Crystals of three elements: calculated volume per atom, density and formation energy

The table below gives the volume per atom, density and formation energy for 11 crystals of three elements, all of them calculated with PBEsol in GPAW 26.7.0.

| crystal | structure | volume per atom (Å³) | density (g/cm³) | formation energy (eV/atom) |
|---|---|---|---|---|
| GePb6C5 | Pmm2 | 20.07 | 9.48 | 1.298 |
| Ge4Sn3C | P-43m | 23.63 | 5.79 | 0.400 |
| Ag5AuSn2 | Amm2 | 18.23 | 11.09 | -0.064 |
| Cu3TeSe | P4mm | 17.30 | 7.62 | -0.091 |
| La2Mg5Cd3 | C222 | 25.32 | 4.83 | -0.093 |
| TaWMo | Cmmm | 16.12 | 15.82 | -0.106 |
| In3As2P | I-4m2 | 27.11 | 5.36 | -0.204 |
| GaInSe2 | P4/nbm | 24.29 | 5.85 | -0.401 |
| HfTaN2 | P-3m1 | 11.21 | 14.35 | -1.267 |
| CaTi2S4 | spinel | 21.24 | 2.95 | -1.462 |
| RbScS2 | R-3m | 23.51 | 3.44 | -1.790 |

The volume per atom and the density broadly run against each other in this table. A larger volume per atom usually comes with a lower density. The trend breaks down for In3As2P relative to CaTi2S4. Its volume per atom is larger, at 27.11 Å³ against 21.24 Å³, but its density is higher, at 5.36 g/cm³ against 2.95 g/cm³. Despite its larger volume per atom, In3As2P has the higher density, because its atoms are heavier on average than those of CaTi2S4 (87.55 u against 37.72 u). In this set, the density is highest for TaWMo and lowest for CaTi2S4, at 15.82 g/cm³ and 2.95 g/cm³ respectively.